**Films with (100) faces: electron affinity, band gap and ionisation energy**

For 11 films with (100) faces I have put together the electron affinity, band gap and ionisation energy below. None of these numbers are measured. They come from HSEsol calculations run in VASP 6.6.1. The crystal structures themselves had been relaxed beforehand with a different method, PBEsol.

| crystal | crystal structure | film | electron affinity (eV) | band gap (eV) | ionisation energy (eV) |
|---|---|---|---|---|---|
| HfO2(100) | – | 7 Å, O at the surface | 1.66 | 5.289 | 6.9 |
| Sr2Zn2AsPF2(100) | – | 8 Å, P at the surface | 2.21 | 1.811 | 4.0 |
| TiGeO4(100) | Pmn2_1 | 7.3 Å | 3.98 | 3.329 | 7.3 |
| Ag2Se(100) | P2_12_12_1 | 4.5 Å | 4.04 | 2.079 | 6.1 |
| HfTiO4(100) | C2 | 9.7 Å | 4.23 | 4.592 | 8.8 |
| GaInS2(100) | Pmn2_1 | 7.6 Å | 4.50 | 1.759 | 6.3 |
| Al2AsP(100) | Pmn2_1 | 5.9 Å | 5.05 | 0.909 | 6.0 |
| TiO2(100) | P4_2/mnm | 6.9 Å | 5.25 | 3.707 | 9.0 |
| LiCuS2(100) | Pnnm | 11.7 Å | 5.26 | 1.113 | 6.4 |
| SnO2(100) | rutile | 9.5 Å | 6.28 | 3.024 | 9.3 |
| TiSiO4(100) | Cmmm | 9.4 Å | 6.50 | 2.170 | 8.7 |

Of the crystals in the table, SnO2(100) has the highest ionisation energy (9.3 eV) and Sr2Zn2AsPF2(100) the lowest ionisation energy (4.0 eV). The ionisation energy and the band gap mostly move together in this table, with a higher ionisation energy usually meaning a larger band gap. The tendency does not hold for SnO2(100) and HfO2(100). Although SnO2(100) has a higher ionisation energy (9.3 eV against 6.9 eV), its band gap (3.024 eV) is smaller than that of HfO2(100) (5.289 eV). Another pair that does not fit is LiCuS2(100) and Sr2Zn2AsPF2(100). Although LiCuS2(100) has the higher ionisation energy, at 6.4 eV versus 4.0 eV, its band gap is smaller: 1.113 eV against 1.811 eV for Sr2Zn2AsPF2(100).